# Computed Poisson's ratio, bulk modulus and longitudinal speed of sound of crystals of space group P-4m2

For 11 crystals of space group P-4m2, Poisson's ratio, bulk modulus and longitudinal speed of sound were calculated with PET-MAD-S 1.6 in UPET and are given in the table. The mean atomic mass was derived from the formula alone.

```
crystal	mean atomic mass (u)	Poisson's ratio	bulk modulus (GPa)	longitudinal speed of sound (km/s)
Al3Ga3Cu2	52	0.394	88.63	4.4
Zr2AlSb3	96	0.248	84.59	4.7
AlIn5P6	66	0.290	66.70	5.0
ScAlN2	25	0.320	166.98	8.8
Ga2AsN	57	0.279	107.39	5.6
MgZnCd2Te4	103	0.329	39.46	3.4
In2SbAs	107	0.295	49.30	3.8
Ba2Hf2H3N3	68	0.238	105.10	5.1
Si3Ge	39	0.240	83.13	7.0
Al2SbP	52	0.262	62.83	5.6
HgCdTe2	142	0.389	38.08	2.7
```

In most pairs of crystals, the one with the higher bulk modulus also had the higher longitudinal speed of sound. Against this tendency, Al3Ga3Cu2 had a higher bulk modulus than Al2SbP (88.63 GPa and 62.83 GPa) but a lower longitudinal speed of sound (4.4 km/s and 5.6 km/s).